Each of the 8 crystals of space group Cmcm below appears with its density and volume per atom, computed with PET-MAD-S 1.6 in UPET.

| crystal | density (g/cm³) | volume per atom (Å³) |
|---|---|---|
| BaSi | 4.4 | 31.428 |
| Na2LiTe3 | 4.1 | 29.665 |
| Na2AgAs | 4.2 | 22.710 |
| Al3Sb2As | 5.1 | 21.705 |
| ZrTiGe | 6.3 | 18.462 |
| Ti3Sn | 6.1 | 17.977 |
| SrNiS2O | 4.4 | 17.200 |
| HfTa2C3 | 13.9 | 11.486 |

The volume per atom ranges from 11.486 Å³ for HfTa2C3 to 31.428 Å³ for BaSi. There is a tendency for the density to be lower where the volume per atom is larger. One case against the tendency: ZrTiGe, with a larger volume per atom than SrNiS2O (18.462 Å³ against 17.200 Å³), has a density of 6.3 g/cm³, which is higher than the 4.4 g/cm³ of SrNiS2O. With a mean atomic mass of 71 u, against 45 u for SrNiS2O, ZrTiGe ends up denser even though each of its atoms occupies more volume.